Crystals of space group R3m compared by volume per atom and maximum zone-centre phonon frequency without LO shift

For 6 crystals of space group R3m, the volume per atom and maximum zone-centre phonon frequency without LO shift were calculated with SevenNet-l3i5+D3(BJ), using SevenNet. The results are collected in the table that follows.

```
crystal,volume per atom (Å³),"max. phonon at Γ, no LO shift (cm⁻¹)"
KYI2F2,27.259,464
BaMgTeSe,29.723,204
ZnSnO3,12.098,526
Ga3In2N5,13.182,662
CsLiTaNbO6,13.694,865
InSe,29.780,213
```

- The table points to an inverse tendency: the volume per atom mostly declines as the maximum zone-centre phonon frequency without LO shift grows.
- One departure from the rule concerns CsLiTaNbO6 and ZnSnO3. Although CsLiTaNbO6 has the higher maximum zone-centre phonon frequency without LO shift (865 cm⁻¹, compared with 526 cm⁻¹), its volume per atom of 13.694 Å³ is larger than the 12.098 Å³ of ZnSnO3.
- The largest volume per atom in the table belongs to InSe (29.780 Å³), the smallest to ZnSnO3 (12.098 Å³).